### Calculated distance to the site's neighbours, change in volume per atom and substitution energy of point defects in crystals that contain gold

Using UPET 0.3.1 and PET-MAD-S 1.6, we obtained the distance to the site's neighbours, change in volume per atom and substitution energy of 15 point defects in crystals that contain gold, listed in the table that follows.

| crystal | crystal structure | defect | mean distance to neighbours (Å) | change in volume (%) | substitution energy (eV) |
|---|---|---|---|---|---|
| NaAu2 | cubic Laves | In-doped, cell of 24 atoms | 2.760 | 1.1 | 0.021 |
| Mg4Ag3Au | Im-3m | Cu-doped, cell of 32 atoms | 2.778 | −1.4 | 0.932 |
| Cu3AuSn4 | P2/m | Bi-doped, cell of 32 atoms | 2.828 | 0.9 | 0.270 |
| Ti3Au | Pm-3n | In-doped, cell of 32 atoms | 2.898 | 0.8 | 0.972 |
| Au | hcp | Pt-doped, cell of 36 atoms | 2.911 | −0.5 | 0.096 |
| Au5Sb | R32 | Si-doped, cell of 24 atoms | 2.939 | −0.3 | 0.051 |
| Ag3Au | I4/mmm | Hg-doped, cell of 32 atoms | 2.949 | 0.5 | 0.225 |
| TiAu | P4/nmm | Pt-doped, cell of 32 atoms | 2.981 | −0.3 | −0.775 |
| Hf2Au | I4/mmm | Ti-doped, −0.75% biaxial strain in the (001) plane, cell of 27 atoms | 3.040 | −0.6 | 0.166 |
| Zr3Au | Pm-3n | Cu-doped, cell of 32 atoms | 3.056 | −0.5 | 1.467 |
| AuPtSn4 | R-3m | Pb-doped, cell of 24 atoms | 3.155 | 0.9 | 0.147 |
| LaAu | Cmcm | Li-doped, −0.5% biaxial strain in the (001) plane, cell of 24 atoms | 3.166 | 0.1 | 1.689 |
| Au5Sn | R32 | Pb-doped, cell of 24 atoms | 3.176 | 4.0 | 0.325 |
| KAu5 | P6/mmm | Rb-doped, cell of 36 atoms | 3.573 | 0.5 | 0.218 |
| Rb2KAu3Sb2 | R-3m | Sr-doped, cell of 32 atoms | 4.038 | −1.4 | −0.066 |

The change in volume per atom and the substitution energy vary largely independently of each other across the table. Of all the entries, Li-doped LaAu reaches the highest substitution energy (1.689 eV), while Pt-doped TiAu has the lowest substitution energy (−0.775 eV).

Defect energies are for neutral defects, with atoms exchanged with the pure elements.